### Crystals of three elements, calculated maximum atomic spin moments

Listed: 12 crystals of three elements, with their maximum atomic spin moments from LDA calculations in SIESTA. The geometries used here come from a relaxation with PBE. Unlike the other columns, the mean atomic mass is not a result of the calculations but of the formula.

| crystal | mean atomic mass (u) | max. spin moment of an atom (μB) |
|---|---|---|
| Ba2MnO3 (C2/c) | 62.93 | 4.2 |
| Mn2GaAu (P4/mmm) | 94.14 | 3.4 |
| CrCuS2 (P-3m1) | 44.92 | 3.0 |
| FeNi3Pt4 (P-4m2) | 126.53 | 2.9 |
| Fe2CoPd (P4/mmm) | 69.26 | 2.8 |
| FeNiPt (P3m1) | 103.21 | 2.8 |
| Fe4Co3Pt (Cmmm) | 74.41 | 2.8 |
| FeCo2Si (Heusler) | 50.45 | 2.7 |
| VMn3O8 (Pmmm) | 28.65 | 2.5 |
| NbVSe4 (Cmmm) | 76.62 | 1.1 |
| NiCuRh (Fmm2) | 75.05 | 0.6 |
| VPbS3 (P6_3/mmc) | 70.86 | 0.4 |

Maximum atomic spin moment and mean atomic mass appear unrelated in these data. Ba2MnO3 has the largest maximum atomic spin moment in the table, 4.2 μB, and VPbS3 the smallest, 0.4 μB. Of the crystals, 3 contain vanadium. Their mean maximum atomic spin moment is 1.3 μB, against 2.8 μB for the others.